Computed change in volume per atom and density of states near the Fermi level across point defects in crystals that contain boron

For 9 point defects in crystals that contain boron, we calculated the change in volume per atom and density of states near the Fermi level with PBE as implemented in the unnamed code.

```
crystal    crystal structure                                         defect  change in volume (%)  DOS within 0.4 eV of the Fermi level (states/eV per atom)
Fe2CoNiB4                 Pm                     Mn-doped, cell of 32 atoms                   0.4                                                       0.56
Mo5B6                   Cmmm                                          10% V                  −1.1                                                       0.41
TiB                     Pnma                      P-doped, cell of 32 atoms                   1.6                                                       0.52
W2B                   I4/mcm  25% Re, −2% biaxial strain in the (001) plane                  −1.2                                                       0.56
Mo3B2                 P4/mbm                      P-doped, cell of 30 atoms                   1.9                                                       0.57
FeB                     Pnma                                       6.25% Co                  −0.1                                                       0.77
VFeB2                   Amm2                     Al-doped, cell of 28 atoms                   1.1                                                       0.55
NiB                     Cmcm                                       12.5% Cu                   1.4                                                       0.36
FeNiB2                Pmn2_1                                       12.5% Mn                   0.7                                                       0.53
```

We find no clear link between the density of states near the Fermi level and the change in volume per atom in this set. A similar density of states near the Fermi level does not guarantee a similar change in volume per atom. W2B with 25% Re and P-doped Mo3B2 have a density of states near the Fermi level of 0.56 states/eV per atom and 0.57 states/eV per atom but a change in volume per atom of −1.2 % and 1.9 %. Across the table, the change in volume per atom spans from −1.2 % for W2B with 25% Re up to 1.9 % for P-doped Mo3B2.